Values of density and mean nearest-neighbour distance for crystals that contain manganese

We calculated density and mean nearest-neighbour distance for 9 crystals that contain manganese. The method was PET-OMat-S and the program was UPET. The results are collected in the table below. Keep in mind that the mean atomic mass is fixed by the formula. It is not an outcome of the calculations.

| crystal | structure | density (g/cm³) | mean nearest-neighbour distance (Å) | mean atomic mass (u) |
|---|---|---|---|---|
| SrMn2P2 | P-3m1 | 4.734 | 2.41 | 51.89 |
| MnFeNi2 | I4/mmm | 8.393 | 2.52 | 57.04 |
| MnBiO3 | R3m | 7.786 | 2.05 | 62.38 |
| Na2MnF6 | Fm-3m | 2.994 | 2.04 | 23.88 |
| MnCo | C2/m | 8.206 | 2.46 | 56.94 |
| Mn2GaAg4Si | R-3m | 8.093 | 2.76 | 79.90 |
| LiMnSnO4 | Pmc2_1 | 4.964 | 1.97 | 34.94 |
| MnNi6O8 | Fm-3m | 5.944 | 2.02 | 35.67 |
| MnFeCo4Ni2 | P3m1 | 8.829 | 2.47 | 57.99 |

The mean nearest-neighbour distance is largest for Mn2GaAg4Si (2.76 Å) and smallest for LiMnSnO4 (1.97 Å). On the whole, a larger mean nearest-neighbour distance goes with a higher mean atomic mass in this table. A few crystals may not follow this. The tendency does not hold everywhere. Take MnFeNi2 and MnBiO3. The mean nearest-neighbour distance of MnFeNi2 is 2.52 Å and that of MnBiO3 is 2.05 Å, so MnFeNi2 has the larger mean nearest-neighbour distance. Even so, the mean atomic mass of MnFeNi2 is lower than that of MnBiO3, 57.04 u compared with 62.38 u. MnBiO3 has a mean nearest-neighbour distance of 2.05 Å and MnNi6O8 one of 2.02 Å, so the two are nearly equal in this respect. Their mean atomic mass tells a different story: 62.38 u for MnBiO3, 35.67 u for MnNi6O8.